## Crystals of two elements: shear modulus, mean nearest-neighbour distance and Poisson's ratio

This exercise uses 8 crystals of two elements. Their shear modulus, mean nearest-neighbour distance and Poisson's ratio come from calculations with CHGNet 0.3.0 in the chgnet package.

```
crystal   structure  shear modulus (GPa)  mean nearest-neighbour distance (Å)  Poisson's ratio
PtSn2      fluorite                    3                                2.822             0.48
YAu       CsCl type                    8                                3.128             0.45
MgZr3    Cu3Au type                    8                                3.172             0.45
ZnF2           Pbcn                   25                                2.039             0.38
FeSi          P2_13                   30                                2.340             0.36
TaC       rock salt                   55                                2.242             0.40
Al2O3           R3m                   90                                1.882             0.31
GeC       rock salt                   92                                2.176             0.35
```

There is a trend. A higher shear modulus tends to go with a lower Poisson's ratio. Not every pair follows the trend. Take TaC and ZnF2, with a shear modulus of 55 GPa and 25 GPa. The Poisson's ratio values are 0.40 and 0.38. So the Poisson's ratio of TaC is higher, against the trend. GeC has the highest shear modulus in the table, 92 GPa. The lowest shear modulus belongs to PtSn2, with 3 GPa.